**Computed distance to the site's neighbours and change in volume per atom for point defects in crystals that contain ruthenium**

Using MACE-MPA-0 in MACE 0.3.16, we calculated the distance to the site's neighbours and change in volume per atom of 7 point defects in crystals that contain ruthenium, and the results are listed below.

\begin{tabular}{lrrrr}
\hline
crystal & crystal structure & defect & mean distance to neighbours (Å) & change in volume (\%) \\
\hline
LaRu4P12 & Im-3 & Mn-doped, cell of 34 atoms & 2.309 & -0.836 \\
LaRu3Si2 & P6/mmm & 8.33\% Ga & 2.556 & 0.543 \\
Ru4SiGe3 & R3 & Bi-doped, cell of 32 atoms & 2.644 & 2.701 \\
Al3Ru2 & I4/mmm & Sn-doped, cell of 25 atoms & 2.857 & 1.613 \\
AlRu & CsCl type & 25\% Gd & 2.767 & 12.850 \\
TiNbRu2 & P4/mmm & Mn-doped, cell of 32 atoms & 2.638 & -0.656 \\
Sr2TiRuO6 & P4/mmm & 16.7\% N & 1.921 & -0.156 \\
\hline
\end{tabular}

Crystals with a larger distance to the site's neighbours tend to have a larger change in volume per atom as well, though there are exceptions. Exceptions exist. For Mn-doped LaRu4P12, the distance to the site's neighbours is 2.309 Å and the change in volume per atom -0.836 %, for Sr2TiRuO6 with 16.7% N they are 1.921 Å and -0.156 %, so the distance to the site's neighbours of Mn-doped LaRu4P12 is larger while its change in volume per atom is smaller. For distance to the site's neighbours, the extremes are Sn-doped Al3Ru2 (2.857 Å), with the largest value, and Sr2TiRuO6 with 16.7% N (1.921 Å), with the smallest value.